### Point defects in crystals that contain phosphorus compared by outward shift of the neighbours and maximum shift of a host atom

Each row is one of 10 point defects in crystals that contain phosphorus. The columns give outward shift of the neighbours and maximum shift of a host atom. Every value was calculated with PBEsol, using GPAW 26.7.0.

```
crystal    crystal structure                                                                                         defect  mean outward shift of neighbours (Å)  max. shift of a host atom (Å)
In5BP2N4                P3m1                                                     In vacancy (site 5 of 5), cell of 35 atoms                                  0.17                            0.2
Al2InAsP2               Imm2                                                            As-on-In antisite, cell of 30 atoms                                 −0.01                            0.1
In4AsP3                  R3m      As-on-In antisite (site 2 of 4), +1% biaxial strain in the (0001) plane, cell of 32 atoms                                 −0.03                            0.1
AlIn5As5P                 Cm                                               P-on-As antisite (site 2 of 5), cell of 24 atoms                                 −0.06                            0.1
NiSi3P4                I-42m                                              Ni-on-Si antisite (site 2 of 2), cell of 32 atoms                                 −0.07                            0.1
NbP2                    C2/m                                                      P vacancy (4-fold site), cell of 35 atoms                                 −0.19                            0.2
B2PN                    P3m1                                                                    P vacancy, cell of 35 atoms                                 −0.22                            0.4
Ge2PBr                     –                                                            Br vacancy, sheet, cell of 31 atoms                                 −0.29                            0.5
AlIn3As3P               P3m1                                                     In vacancy (site 1 of 3), cell of 31 atoms                                 −0.30                            0.4
In4SbAsP2              P-4m2  In vacancy (next to 2 P and 2 Sb), −0.75% biaxial strain in the (001) plane, cell of 31 atoms                                 −0.46                            0.6
```

No crystal here exceeds the In vacancy in In5BP2N4 in outward shift of the neighbours, at 0.17 Å. None falls below the In vacancy in In4SbAsP2, at −0.46 Å. Sorting by maximum shift of a host atom roughly reverses the order by outward shift of the neighbours. The crystals with a larger maximum shift of a host atom mostly show a smaller outward shift of the neighbours. Not every pair fits. For the In vacancy in In5BP2N4, the maximum shift of a host atom is 0.2 Å, larger than the 0.1 Å of the P-on-As antisite in AlIn5As5P. Its outward shift of the neighbours of 0.17 Å is larger than the −0.06 Å of the P-on-As antisite in AlIn5As5P.